# Calculated lattice parameter a and elastic constant C13 for crystals of space group P3m1 that contain nitrogen

What follows is a table of lattice parameter a and elastic constant C13 for 9 crystals of space group P3m1 that contain nitrogen, computed with PET-MAD-S 1.6 in UPET 0.3.1.

```
crystal	a (Å)	C13 (GPa)
ZrTaNb4N6	3.00	84.44
ZnSiN2	3.04	84.77
Al6SbN5	3.10	28.90
Al5InP2N4	3.15	42.11
Ga3SbN4	3.21	39.26
Ga5InAs2N4	3.24	26.47
HgGeN2	3.27	94.09
Al2GaSb2N	3.93	46.37
Al3In3Sb4N2	4.12	38.71
```

No clear trend links elastic constant C13 to lattice parameter a in this set. Similar elastic constant C13 doesn't guarantee similar lattice parameter a. For Ga3SbN4 and Al3In3Sb4N2, the elastic constant C13 is 39.26 GPa and 38.71 GPa, while the lattice parameter a is 3.21 Å and 4.12 Å. Averaged over the 4 crystals that contain antimony, the elastic constant C13 is 38.31 GPa, compared with 66.38 GPa for the rest.

Keep in mind that some of these crystals exist only on paper, and calculations of this kind cannot tell whether each one can be made.